### Calculated ionisation energy, electron affinity and minimum direct gap for films that contain mercury

Using GPAW 26.7.0 with PBE0@PBE, we obtained the ionisation energy, electron affinity and minimum direct gap of 6 films that contain mercury, listed in the table below. Before these calculations, all structures were relaxed with a different method, r2SCAN.

| crystal | crystal structure | film | ionisation energy (eV) | electron affinity (eV) | minimum direct gap (eV) |
|---|---|---|---|---|---|
| K4HgP2(11-20) | R-3m | 11.2 Å | 3.5 | 1.67 | 1.857 |
| KHgS(001) | C2/m | 14.2 Å | 3.9 | 1.47 | 2.587 |
| HgP4(010) | P2_1/c | 15.6 Å | 5.6 | 3.86 | 1.750 |
| Cd2HgTe2S(010) | Imm2 | 4.5 Å | 6.1 | 3.19 | 2.885 |
| Cd2HgS3(11-20) | P3m1 | 4.1 Å | 6.8 | 3.46 | 3.362 |
| Cd5HgS6(010) | Cm | 18.9 Å | 6.9 | 4.22 | 2.638 |

As the electron affinity grows, the ionisation energy tends to grow with it, though not in every case. K4HgP2(11-20) and KHgS(001) go against this tendency. K4HgP2(11-20) has the larger electron affinity (1.67 eV against 1.47 eV), yet its ionisation energy, 3.5 eV, is lower than that of KHgS(001), 3.9 eV.

The 3 crystals that contain cadmium have a mean electron affinity of 3.62 eV, the others one of 2.33 eV. No crystal in the table exceeds the electron affinity of Cd5HgS6(010), and none falls below that of KHgS(001).